Calculations with PBEsol in the unnamed code supply the mean nearest-neighbour distance and band gap of 10 crystals of space group C2/c, and the table collects the results.

```
crystal     mean nearest-neighbour distance (Å)  band gap (eV)
Fe4B3                                     1.946           0.00
Sr2MgPd2                                  2.895           0.00
Ni4B3                                     1.970           0.00
AgAuPt                                    2.795           0.00
HfZn3AlGa2                                2.738           0.00
Pt4B3                                     2.151           0.00
MgZnO2                                    2.108           2.19
LaTaO4                                    1.985           4.01
Sc2GeO5                                   1.869           4.23
Al2SiO5                                   1.784           5.78
```

A general trend links the two properties, in that a larger mean nearest-neighbour distance usually comes with a smaller band gap. MgZnO2 and Fe4B3 run against this tendency. MgZnO2 has the larger mean nearest-neighbour distance (2.108 Å against 1.946 Å), while its band gap of 2.19 eV is larger than the 0.00 eV of Fe4B3. Sr2MgPd2 stands out with a mean nearest-neighbour distance of 2.895 Å, the largest in the table, while the mean nearest-neighbour distance of Al2SiO5, at 1.784 Å, is the smallest. A close similarity in mean nearest-neighbour distance does not guarantee one in band gap. Ni4B3 (1.970 Å) and LaTaO4 (1.985 Å) are a case in point, with a band gap of 0.00 eV and 4.01 eV.

Band gaps calculated with PBEsol are usually smaller than the measured ones.